## Crystals of three elements, with calculated effective electron mass and volume per atom

Each row of the table is one of 9 crystals of three elements, and the columns give its effective electron mass and volume per atom. The numbers were calculated in VASP with HSE06.

```
crystal         structure  electron mass (mₑ)  volume per atom (Å³)
NaGaSe2             I-42d               0.231                 26.75
YAlO3    cubic perovskite               0.452                  9.93
SiC2N4              Pn-3m               1.132                 20.87
MgCN2               I-42d               0.718                 14.02
NaAlSe2             I-42d               0.234                 26.37
CdCu2I4             I-42m               0.274                 34.45
AlAuTe2             I-42d               0.088                 29.96
InAgS2              I-42d               0.164                 24.80
ScCuS2               R-3m               0.696                 21.99
```

CdCu2I4 has the largest volume per atom in the table, at 34.45 Å³. The smallest volume per atom belongs to YAlO3, at 9.93 Å³. The volume per atom and the effective electron mass mostly move in opposite directions: a larger volume per atom usually comes with a smaller effective electron mass. Compare CdCu2I4 with InAgS2. Although CdCu2I4 has the larger volume per atom (34.45 Å³, against 24.80 Å³), its effective electron mass of 0.274 mₑ is larger than the 0.164 mₑ of InAgS2. Compare SiC2N4 with YAlO3 as well: SiC2N4 has the larger volume per atom of the two, 20.87 Å³ against 9.93 Å³, and still its effective electron mass, 1.132 mₑ, is larger than the 0.452 mₑ found for YAlO3.